## Band gaps of crystals that contain sulfur

Computed with PBE+D3 (ABINIT): band gaps for 12 crystals that contain sulfur. Relaxation was done separately, with PBE+D3(BJ). The mean atomic mass needs no calculation, just the formula.

```
crystal      structure  mean atomic mass (u)  band gap (eV)
Sb4Te2Se3S          Pm                 101.1            0.2
In4TeSe2S         P3m1                  97.1            0.3
BiSbS3             R3m                  85.4            0.4
Sb4Se3S3          P2/m                  82.0            0.0
SnSeS             P3m1                  76.6            0.7
Ga4TeSe2S         P3m1                  74.6            0.4
GaInSeS          P-3m1                  73.9            0.6
Cd3Bi2S2Cl8       C2/m                  73.5            2.7
Ga3InSe2S2        P3m1                  68.3            0.9
Zn3Bi2S2Cl8       C2/m                  64.1            2.7
SnS2         CdI2 type                  60.9            1.2
GaS             P6_3mc                  50.9            1.5
```

A higher mean atomic mass usually goes with a smaller band gap. One exception is Cd3Bi2S2Cl8. Its mean atomic mass is higher than that of SnS2 (73.5 u vs 60.9 u), but its band gap is larger (2.7 eV vs 1.2 eV). Similar mean atomic mass does not mean similar band gap: Ga4TeSe2S and Cd3Bi2S2Cl8 have 74.6 u and 73.5 u, but 0.4 eV and 2.7 eV.

Expect band gaps from PBE+D3 to be somewhat smaller than experiment. Calculations like these don't show whether all of these crystals can be made, and some exist only on paper.